### Effective electron mass, minimum direct gap, density and formation energy of crystals of space group P4/mmm that contain oxygen

For 14 crystals of space group P4/mmm that contain oxygen, the effective electron mass, minimum direct gap, density and formation energy were calculated with LAK in VASP 6.6.1 and collected in the table below.

| crystal | electron mass (mₑ) | minimum direct gap (eV) | density (g/cm³) | formation energy (eV/atom) |
|---|---|---|---|---|
| NaLaSn2O6 | 0.26 | 3.3 | 6.1 | -2.4193 |
| ZrGe2SnO6 | 0.33 | 2.0 | 5.4 | -1.7248 |
| Ba2ZrSnO6 | 0.40 | 4.3 | 6.5 | -3.1309 |
| LaAl2BiO6 | 0.46 | 3.8 | 7.5 | -2.9512 |
| BaSrHf2O6 | 0.50 | 4.5 | 7.8 | -3.7515 |
| BaCaHf2O6 | 0.52 | 4.5 | 7.4 | -3.6738 |
| LaYAl2O6 | 0.53 | 4.2 | 5.9 | -3.6041 |
| SrCaZr2O6 | 0.54 | 4.4 | 4.7 | -3.5318 |
| BaCaZr2O6 | 0.55 | 4.3 | 5.1 | -3.5592 |
| Sr2ZrHfO6 | 0.55 | 4.5 | 6.3 | -3.6754 |
| NaLaZr2O6 | 0.65 | 4.0 | 5.1 | -3.5132 |
| BaHf2SnO6 | 0.68 | 3.5 | 8.1 | -3.2263 |
| BaHf2PbO6 | 0.69 | 4.3 | 9.1 | -3.3451 |
| NaLaTi2O6 | 0.71 | 2.8 | 4.9 | -3.4128 |

A higher formation energy mostly went together with a smaller minimum direct gap. Compared with NaLaZr2O6, Ba2ZrSnO6 had a higher formation energy, -3.1309 eV/atom against -3.5132 eV/atom, but a larger minimum direct gap, 4.3 eV against 4.0 eV, contrary to the tendency. A mean minimum direct gap of 3.3 eV was found for the 4 crystals that contain tin, compared with 4.1 eV for the remainder.